Table entries give the lattice parameter a, formation energy and density for 12 crystals of space group F-43m that contain chlorine. These values come from PET-MAD-S 1.6 calculations carried out in UPET. The column of mean atomic masses is derived from the formula, not from the calculations.

| crystal | a (Å) | formation energy (eV/atom) | mean atomic mass (u) | density (g/cm³) |
|---|---|---|---|---|
| CsRbInAuCl6 | 10.50 | −1.518 | 74 | 4.3 |
| CsRbInCuCl6 | 10.16 | −1.626 | 61 | 3.9 |
| CsRbTlBiCl6 | 11.38 | −1.641 | 84 | 3.8 |
| RbKWCl6 | 9.83 | −1.581 | 58 | 3.6 |
| CsRbTlSbCl6 | 11.25 | −1.574 | 76 | 3.5 |
| CsRbPdCl6 | 10.16 | −1.447 | 60 | 3.4 |
| CsRbScTlCl6 | 11.03 | −2.169 | 68 | 3.4 |
| CsRbYTlCl6 | 11.33 | −2.229 | 72 | 3.3 |
| CsKSnCl6 | 10.25 | −1.761 | 56 | 3.1 |
| CsKTeCl6 | 10.36 | −1.500 | 57 | 3.1 |
| CsNaGeCl6 | 10.26 | −1.487 | 49 | 2.7 |
| RbKTiCl6 | 9.92 | −2.113 | 43 | 2.6 |

The lattice parameter a ranges from 9.83 Å for RbKWCl6 to 11.38 Å for CsRbTlBiCl6. The mean atomic mass and the lattice parameter a tend to increase together.

CsRbInCuCl6 and CsKTeCl6 run against this tendency. CsRbInCuCl6 has the higher mean atomic mass (61 u against 57 u), yet its lattice parameter a is smaller (10.16 Å against 10.36 Å). RbKWCl6 and CsNaGeCl6 form a second exception. RbKWCl6 has the higher mean atomic mass of the two, at 58 u against 49 u. Its lattice parameter a, however, is smaller than that of CsNaGeCl6, at 9.83 Å against 10.26 Å. The 4 crystals that contain thallium have a mean lattice parameter a of 11.25 Å. For the others, the mean is 10.18 Å.